### Calculated change in volume per atom and density of states near the Fermi level of bismuth-doped crystals

The table below gives the change in volume per atom and density of states near the Fermi level of 16 bismuth-doped crystals. All values come from PBE+D3(BJ) calculations carried out in the unnamed code.

| crystal | crystal structure | defect | change in volume (%) | DOS within 0.4 eV of the Fermi level (states/eV per atom) |
|---|---|---|---|---|
| Zr3Te5S | P3m1 | Bi-doped, cell of 36 atoms | -0.52 | 0.37 |
| W2Te3Se | Pm | Bi-doped, cell of 24 atoms | -0.40 | 0.33 |
| W2Mo2Te5Se3 | Pm | Bi-doped, cell of 24 atoms | -0.04 | 0.38 |
| HfTe2 | CdI2 type | Bi-doped, −2% biaxial strain in the (0001) plane, cell of 27 atoms | 0.07 | 0.35 |
| NaAlTe2 | Amm2 | Bi-doped, cell of 36 atoms | 0.58 | 0.36 |
| NbSnTe4 | P2/m | Bi-doped, cell of 24 atoms | 0.90 | 0.51 |
| Pt5Se8S2 | P-3m1 | Bi-doped, cell of 60 atoms | 1.22 | 0.26 |
| NbMoS4 | Cm | Bi-doped, cell of 36 atoms | 2.02 | 0.41 |
| NbWTeSe3 | P3m1 | Bi-doped, cell of 24 atoms | 2.85 | 0.42 |
| HfTiTe4 | P-3m1 | Bi-doped, cell of 24 atoms | 3.85 | 0.46 |
| TiSnS4 | P2/m | Bi-doped, cell of 24 atoms | 3.91 | 0.24 |
| TaWSe3S | P3m1 | Bi-doped, cell of 24 atoms | 4.39 | 0.24 |
| TaSnSe4 | P-3m1 | Bi-doped, cell of 24 atoms | 4.74 | 0.22 |
| NbWSe4 | P-6m2 | Bi-doped, cell of 24 atoms | 5.07 | 0.57 |
| VWSe2S2 | P3m1 | Bi-doped, cell of 24 atoms | 5.27 | 0.50 |
| TaNbW2S8 | Cm | Bi-doped, cell of 24 atoms | 5.48 | 0.36 |

For the change in volume per atom, Bi-doped TaNbW2S8 marks the upper end of the table at 5.48 %, and Bi-doped Zr3Te5S marks the lower end at -0.52 %. Knowing the density of states near the Fermi level of a crystal in this table tells little about its change in volume per atom. A mean change in volume per atom of 0.91 % characterizes the 8 crystals that contain tellurium, compared with 4.01 % for the others.